Here we look at 14 crystals that contain molybdenum. For each one, the density and shear modulus were computed with MACE-MPA-0, using MACE, and the results are collected in the table.

| crystal | structure | density (g/cm³) | shear modulus (GPa) |
|---|---|---|---|
| WMoN2 | Pmm2 | 12.956 | 210.1 |
| WMoN2 | P-3m1 | 12.835 | 221.3 |
| W2Mo3N5 | P-6m2 | 12.169 | 203.7 |
| CoCuPtMo9 | P4mm | 10.964 | 46.4 |
| NbCo8Mo3 | P-4m2 | 9.641 | 83.4 |
| NbMo2 | Fmmm | 9.588 | 89.0 |
| Cu2Mo | P6/mmm | 9.492 | 77.2 |
| FeCo2Mo3B3 | Amm2 | 8.959 | 125.3 |
| MnGa2Mo | P2_1/m | 8.311 | 45.6 |
| Ru2MoSi6 | I4/mmm | 6.543 | 84.8 |
| Ba2Sr2RuMoO8 | Amm2 | 6.013 | 41.0 |
| MnMoS3 | P2_1/m | 4.658 | 22.7 |
| Na2TiMoO6 | P4/mmm | 3.966 | 93.4 |
| CsScWMoO8 | P3m1 | 3.737 | 16.2 |

Of all the crystals listed, WMoN2 (Pmm2) has the highest density and CsScWMoO8 the lowest density, with 12.956 g/cm³ and 3.737 g/cm³. There is a tendency here, though not a strict law. A higher shear modulus generally goes with a higher density. Not every pair follows this rule. Na2TiMoO6 has a higher shear modulus than CoCuPtMo9 (93.4 GPa against 46.4 GPa), yet its density is lower: 3.966 g/cm³ against 10.964 g/cm³.